## Calculated minimum optical phonon frequency, mean nearest-neighbour distance and density for crystals of two elements

Here we compare minimum optical phonon frequency, mean nearest-neighbour distance and density for 17 crystals of two elements. The values come from calculations with MACE-MPA-0, run in MACE. One column is different. The mean atomic mass comes from the formula, not from the calculations.

```
crystal,min. optical phonon at Γ (cm⁻¹),mean atomic mass (u),mean nearest-neighbour distance (Å),density (g/cm³)
Re2Si (P6_3/mmc),-121.7,134,2.523,15.94
PtRh2 (R32),80.2,134,2.724,15.16
Nb3W4 (C2/m),137.1,145,2.786,14.25
TaNi2 (I4/mmm),141.1,99,2.601,12.34
FeRu7 (Fm-3m),71.9,95,2.689,11.53
Cu5Pt (P2/m),73.1,85,2.565,11.12
Fe2Pb (P6_3/mmc),-57.7,106,2.648,10.98
NiCu6 (C2/m),104.5,63,2.538,8.81
Fe2Ge3 (P-4c2),-27.1,66,2.317,8.05
YAg2 (I4/mmm),95.5,102,3.052,7.74
Zr2Ni (I4/mcm),81.0,80,2.725,7.14
InSb (P4/mmm),-38.0,118,3.250,7.01
RuSe2 (rutile),15.0,86,2.446,6.95
YSn2 (cubic Laves),-64.5,109,3.262,6.53
NiF2 (P4_2/mnm),26.2,32,2.017,4.72
Al3Cu (C2/m),77.6,36,2.676,3.98
SrSi2 (I4/mmm),173.5,48,2.490,2.83
```

At the top of the range is SrSi2, with the highest minimum optical phonon frequency: 173.5 cm⁻¹. At the bottom is Re2Si, with -121.7 cm⁻¹. Compare mean atomic mass with minimum optical phonon frequency. No clear pattern emerges in this table.

Check the table for negative frequencies first. Each one is an imaginary frequency. Its presence shows that the structure is not stable in this form.